The table below lists the work function and mean nearest-neighbour distance of 16 films that contain gold, all calculated with PBEsol in GPAW.

```
crystal           crystal structure                     film  work function (eV)  mean nearest-neighbour distance (Å)
AuSn(110)                    P4/mmm                    9.7 Å                4.40                                2.947
Y2AuHgPb2(110)                    –  10 Å, Hg at the surface                4.31                                2.929
CaMg2Cd3Au6(110)                  –   7 Å, Mg at the surface                4.37                                2.850
Au3Pt2(111)                       –  12 Å, Pt at the surface                5.95                                2.834
AuBiTe4(100)                   P2/m                    5.9 Å                4.96                                2.826
AuPd(110)                    P4/mmm                   12.0 Å                5.42                                2.798
Au3Sn8Sb4(001)                    –  10 Å, Sb at the surface                4.29                                2.791
AuPdSn8(010)                   C222                   11.6 Å                4.10                                2.767
Au3Pd2(100)                    C2/m                    8.1 Å                5.14                                2.754
YAuGe(11-20)                 P6_3mc                    4.4 Å                4.12                                2.743
AlAu2(001)                   I4/mmm                    4.4 Å                4.76                                2.742
ScAu2(100)                   I4/mmm                    3.5 Å                4.40                                2.682
ScAuGe(10-10)                P6_3mc                    7.5 Å                4.80                                2.656
CuAuSn2(11-20)                P-3m1                    6.3 Å                4.45                                2.648
Cu2AuSn(100)                   Ama2                    4.3 Å                4.60                                2.613
AuS(10-10)                        –   10 Å, S at the surface                5.65                                2.365
```

Sorting the crystals by work function does not bring any clear order to their mean nearest-neighbour distances. Among the 5 crystals that contain tin, the mean work function is 4.37 eV. The remaining crystals average 4.90 eV. Au3Pt2(111) has the largest work function in the table, at 5.95 eV, and AuPdSn8(010) the smallest, at 4.10 eV.